Below are the work function and density of states near the Fermi level of 8 films that contain arsenic. All values come from calculations with RPBE in VASP 6.6.1. Relaxation of the crystal structures had been done beforehand with PBEsol.

```
crystal,crystal structure,film,work function (eV),DOS within 0.2 eV of the Fermi level (states/eV per atom)
Mo3AsC2(10-10),–,"8 Å, As at the surface",4.8,0.72
CuAsS(001),Pnma,10.7 Å,4.7,0.43
CdSnAs2(11-20),R-3m,7.9 Å,4.5,0.45
ZnCoAsBr(11-20),R3m,3.5 Å,4.4,0.60
Nb2AsP(010),Imm2,8.5 Å,4.4,0.72
ZrCuSiAs(100),P4/nmm,7.3 Å,4.4,0.52
Ta2AsP(11-20),–,"10 Å, As at the surface",4.1,0.54
Li3As(111),Cu3Au type,11.4 Å,3.7,0.43
```

Across this set, the work function does not follow the density of states near the Fermi level in any clear way.